### Crystals that contain aluminium: volume per atom and formation energy

We calculated the volume per atom and formation energy of 11 crystals that contain aluminium with r2SCAN+SOC in the unnamed plane-wave code, and the results are listed below.

```json
[
  {"crystal": "Al5Cu (Pmmm)", "volume per atom (Å³)": 15.10, "formation energy (eV/atom)": -0.02},
  {"crystal": "AlCu2 (P4/nmm)", "volume per atom (Å³)": 13.28, "formation energy (eV/atom)": -0.04},
  {"crystal": "AlGa3Bi3P (Pmm2)", "volume per atom (Å³)": 28.86, "formation energy (eV/atom)": -0.07},
  {"crystal": "VAlMoGe3 (Cm)", "volume per atom (Å³)": 14.76, "formation energy (eV/atom)": -0.12},
  {"crystal": "Al2Cu (I4/mcm)", "volume per atom (Å³)": 14.40, "formation energy (eV/atom)": -0.16},
  {"crystal": "HfZn3Al2Ga (C2/m)", "volume per atom (Å³)": 17.76, "formation energy (eV/atom)": -0.17},
  {"crystal": "TiNbAl2 (P4/mmm)", "volume per atom (Å³)": 16.36, "formation energy (eV/atom)": -0.41},
  {"crystal": "LuAl3 (P6_3/mmc)", "volume per atom (Å³)": 18.32, "formation energy (eV/atom)": -0.43},
  {"crystal": "TiAl (P4/mmm)", "volume per atom (Å³)": 16.05, "formation energy (eV/atom)": -0.45},
  {"crystal": "Th2AlH4 (I4/mcm)", "volume per atom (Å³)": 13.53, "formation energy (eV/atom)": -0.51},
  {"crystal": "AlGa3PN3 (P3m1)", "volume per atom (Å³)": 13.04, "formation energy (eV/atom)": -0.62}
]
```

For these crystals, the formation energy and the volume per atom appear to vary independently of each other. If we split the table, the 3 crystals that contain copper come to a mean formation energy of -0.07 eV/atom, against -0.35 eV/atom for all others.